A table of shear modulus, volume per atom, elastic constant C13 and density of states near the Fermi level for crystals that contain niobium

For this exercise we took 9 crystals that contain niobium and calculated their shear modulus, volume per atom, elastic constant C13 and density of states near the Fermi level with PBEsol, using VASP 6.6.1. The results are in the table.

\begin{tabular}{lrrrr}
\hline
crystal & shear modulus (GPa) & volume per atom (Å³) & C13 (GPa) & DOS within 0.2 eV of the Fermi level (states/eV per atom) \\
\hline
TiNbAl2 (I-4m2) & 68.2 & 16.2 & 71.29 & 0.7 \\
NbAlPtRu (P4mm) & 89.3 & 14.7 & 201.14 & 0.7 \\
Nb3AlRu2 (P4/mmm) & 74.5 & 15.9 & 144.98 & 0.8 \\
Ti2NbCN2 (P3m1) & 195.0 & 9.9 & 190.08 & 0.4 \\
TiNbC2 (P-3m1) & 160.1 & 11.1 & 129.08 & 0.4 \\
TaNbSe8 (P422) & 37.3 & 22.1 & 14.86 & 0.3 \\
TaNbRu6 (P4/mmm) & 147.2 & 14.3 & 239.55 & 1.1 \\
Nb2Si2CN (P4mm) & 135.1 & 11.4 & 165.85 & 0.3 \\
NbMoN2 (P4/mmm) & 99.1 & 10.2 & 162.28 & 0.6 \\
\hline
\end{tabular}

The highest shear modulus in the table belonged to Ti2NbCN2, with 195.0 GPa, and the lowest to TaNbSe8, with 37.3 GPa. When we sorted the crystals by volume per atom, the shear modulus mostly went the other way: where the volume per atom was larger, the shear modulus was usually lower.

The trend breaks for TaNbRu6 and NbMoN2. Although the volume per atom of TaNbRu6 is larger (14.3 Å³, compared with 10.2 Å³ for NbMoN2), the shear modulus of TaNbRu6 is higher (147.2 GPa, compared with 99.1 GPa). The mean shear modulus was 163.4 GPa for the 3 crystals that contain carbon and 85.9 GPa for all the others.